## Band gaps of crystals of two elements

Below are the calculated band gaps of 10 crystals of two elements. The calculations used MS2 as implemented in GPAW 26.7.0. Before these calculations, all structures were relaxed with rev-vdW-DF2. The mean atomic mass is not a result of the calculations, but follows directly from the chemical formula.

```
crystal    structure  band gap (eV)  mean atomic mass (u)
FeS           P4/nmm          0.000                  44.0
SiC        rock salt          0.000                  20.0
GeS        rock salt          0.000                  52.3
Si5O6         P2_1/c          0.000                  21.5
SnS             Pnma          0.771                  75.4
WTe2             R3m          0.967                 146.3
WSe2        P6_3/mmc          1.069                 113.9
Sn5O6         P2_1/c          1.655                  62.7
SiC      zinc blende          1.679                  20.0
Ge5O6         P2_1/c          2.262                  41.7
```

No clear connection between mean atomic mass and band gap can be seen among these crystals. Among the 3 crystals that contain sulfur, the band gap averages 0.257 eV. For the remaining crystals, the average is 1.090 eV.